For 13 films with (110) faces, the following table gives the minimum direct gap, ionisation energy and electron affinity as calculated with PBE0@PBE in GPAW 26.7.0. The structures used here come from an earlier relaxation with r2SCAN.

```
crystal       crystal structure                    film  minimum direct gap (eV)  ionisation energy (eV)  electron affinity (eV)
GeO2(110)                 I-42d                   7.2 Å                     5.03                   9.873                   4.849
HfSnO4(110)              I4_1md                   7.3 Å                     4.77                   9.337                   4.571
AlAs(110)           zinc blende                   6.0 Å                     1.91                   6.154                   4.511
ZnF2(110)                rutile                  10.2 Å                     6.42                  10.512                   4.099
ZnO(110)            zinc blende                   6.4 Å                     3.76                   7.844                   4.083
Al3As2P(110)                  –  12 Å, P at the surface                     2.89                   6.161                   3.820
GaN(110)            zinc blende                   8.0 Å                     3.49                   6.954                   3.521
Al2InN3(110)             Cmc2_1                  14.7 Å                     3.57                   6.612                   3.067
SiGe(110)           zinc blende         9.8 Å, H-capped                     2.31                   5.146                   2.836
AlN(110)            zinc blende                   6.2 Å                     4.71                   7.037                   2.532
H4BrN(110)                P-43m                  11.2 Å                     5.68                   6.849                   1.167
RbBr(110)             rock salt                   9.9 Å                     5.62                   6.756                   1.131
Li2SiO3(110)             Cmc2_1                   9.3 Å                     6.59                   7.395                   0.863
```

On the whole, crystals with a larger minimum direct gap also have a higher ionisation energy, though not every pair follows this. Not all crystals follow this pattern. The minimum direct gap is larger for H4BrN(110) (5.68 eV) than for ZnO(110) (3.76 eV), whereas the ionisation energy of H4BrN(110) (6.849 eV) is lower than that of ZnO(110) (7.844 eV). Comparing RbBr(110) with AlN(110) gives a further exception. Although RbBr(110) has the larger minimum direct gap of the two (5.62 eV versus 4.71 eV), its ionisation energy is lower: 6.756 eV for RbBr(110) and 7.037 eV for AlN(110). No crystal here goes above the ionisation energy of ZnF2(110), which is 10.512 eV, or below that of SiGe(110), which is 5.146 eV. The 4 crystals that contain oxygen have a mean ionisation energy of 8.612 eV. The others average 6.909 eV. Compare HfSnO4(110) with AlN(110): the minimum direct gap is almost equal, 4.77 eV against 4.71 eV, while the ionisation energy is 9.337 eV against 7.037 eV.